**Table of lattice parameter a and density of states near the Fermi level for crystals of space group Pm-3n**

This entry records lattice parameter a and density of states near the Fermi level of 16 crystals of space group Pm-3n. The values were calculated with r2SCAN, using VASP.

| crystal | a (Å) | DOS within 0.2 eV of the Fermi level (states/eV per atom) |
|---|---|---|
| Ta3Si | 5.105 | 1.031 |
| Nb3In | 5.307 | 1.477 |
| Cr3Pt | 4.630 | 1.456 |
| IrMo3 | 4.974 | 1.136 |
| Ta3Au | 5.214 | 1.362 |
| Ti3Pt | 5.025 | 1.142 |
| Cr3Rh | 4.586 | 1.509 |
| Nb | 5.285 | 1.388 |
| Mo3Sn | 5.099 | 0.556 |
| AlMo3 | 4.950 | 0.432 |
| V3Au | 4.845 | 1.625 |
| Ti3Ge | 5.037 | 1.434 |
| Ta | 5.295 | 0.770 |
| Nb3Au | 5.214 | 1.403 |
| Ta3Ge | 5.151 | 1.003 |
| GaW3 | 4.972 | 0.364 |

The lattice parameter a ranged from 4.586 Å for Cr3Rh to 5.307 Å for Nb3In. Across these crystals, the lattice parameter a showed no clear dependence on the density of states near the Fermi level. A mean lattice parameter a of 5.269 Å was found for the 3 crystals that contain niobium, and of 4.991 Å for the others.